**Shear modulus, elastic constant C13, longitudinal speed of sound and Debye temperature of elemental crystals**

The table below lists the shear modulus, elastic constant C13, longitudinal speed of sound and Debye temperature of 9 elemental crystals, which I calculated with SevenNet-l3i5 in SevenNet.

\begin{tabular}{lrrrr}
\hline
crystal & shear modulus (GPa) & C13 (GPa) & longitudinal speed of sound (km/s) & elastic Debye temperature (K) \\
\hline
Al (hcp) & 17.27 & 58 & 5.986 & 333.4 \\
Ti (hcp) & 17.01 & 107 & 5.547 & 252.0 \\
Tc (hcp) & 54.03 & 244 & 5.716 & 304.3 \\
Sn (I4/mmm) & 2.85 & 43 & 2.637 & 71.3 \\
Pd (hcp) & 49.11 & 110 & 4.484 & 279.2 \\
Be (hcp) & 61.85 & 77 & 10.740 & 955.1 \\
Sc (hcp) & 32.92 & 40 & 5.801 & 375.1 \\
Te (P3\_121) & 6.19 & 26 & 2.372 & 104.2 \\
Y (hcp) & 14.21 & 33 & 3.621 & 185.7 \\
\hline
\end{tabular}

Crystals with a higher Debye temperature mostly had a higher shear modulus as well. This did not hold for Al compared with Pd. With a higher Debye temperature of 333.4 K against 279.2 K, Al still had a lower shear modulus, 17.27 GPa against 49.11 GPa.